Fermi velocity and density for a set of crystals that contain platinum

We ran LAK calculations in VASP for 9 crystals that contain platinum and report their Fermi velocity and density in the following table.

| crystal | structure | mean Fermi velocity (×10⁵ m/s) | density (g/cm³) |
|---|---|---|---|
| CoPtSiGe | P4mm | 3.3 | 10.61 |
| PtW | Pmma | 4.4 | 20.27 |
| PtSb | zinc blende | 7.9 | 9.46 |
| NiPt2Ru | P4/mmm | 3.1 | 15.95 |
| Fe2PtSn | F-43m | 5.9 | 11.28 |
| PtB | NiAs type | 6.4 | 15.21 |
| PtSn2 | fluorite | 9.7 | 10.21 |
| Al2Pt | antifluorite | 10.4 | 7.96 |
| FeNi2Pt | C2/m | 2.8 | 11.76 |

The density ranges from 7.96 g/cm³ for Al2Pt to 20.27 g/cm³ for PtW. In most cases, the crystal with the higher density has the lower Fermi velocity. An example that does not fit is PtW, whose density (20.27 g/cm³) is higher than that of FeNi2Pt (11.76 g/cm³), although its Fermi velocity (4.4 ×10⁵ m/s) is higher than that of FeNi2Pt (2.8 ×10⁵ m/s).